I run PET-OMat-S calculations in UPET 0.3.1 for 10 crystals that contain carbon, and the table shows the resulting shear modulus, density and Poisson's ratio. The mean atomic mass is taken from the formula, not from the calculations.

| crystal | structure | shear modulus (GPa) | density (g/cm³) | Poisson's ratio | mean atomic mass (u) |
|---|---|---|---|---|---|
| V3Al2WC2 | P3m1 | 121.14 | 6.9 | 0.22 | 51.8 |
| Ti4VC5 | R-3m | 170.72 | 5.1 | 0.23 | 30.2 |
| HfNb2CrC4 | R3m | 153.60 | 8.8 | 0.24 | 58.0 |
| Hf5CN4 | R-3m | 147.75 | 13.5 | 0.25 | 96.0 |
| Zr5Hf2CN6 | Cm | 139.23 | 8.9 | 0.25 | 64.9 |
| Ta3Nb3C2N4 | C2 | 157.20 | 10.5 | 0.27 | 75.1 |
| Ti3Mo2C2N3 | R3m | 133.53 | 6.7 | 0.29 | 40.2 |
| TiNb4CN4 | R3m | 115.89 | 7.4 | 0.31 | 48.8 |
| Si5Sn2C | P-42m | 31.79 | 3.9 | 0.33 | 48.7 |
| CrFeC2 | P-6m2 | 88.54 | 5.8 | 0.34 | 33.0 |

Si5Sn2C has the lowest shear modulus, 31.79 GPa, and Ti4VC5 the highest, 170.72 GPa. Crystals with a higher Poisson's ratio mostly have a lower shear modulus, though not without exception. Compare Ta3Nb3C2N4 with V3Al2WC2. The Poisson's ratio is 0.27 for Ta3Nb3C2N4 and 0.22 for V3Al2WC2. The shear modulus is 157.20 GPa and 121.14 GPa. So Ta3Nb3C2N4 has the higher Poisson's ratio and yet the higher shear modulus.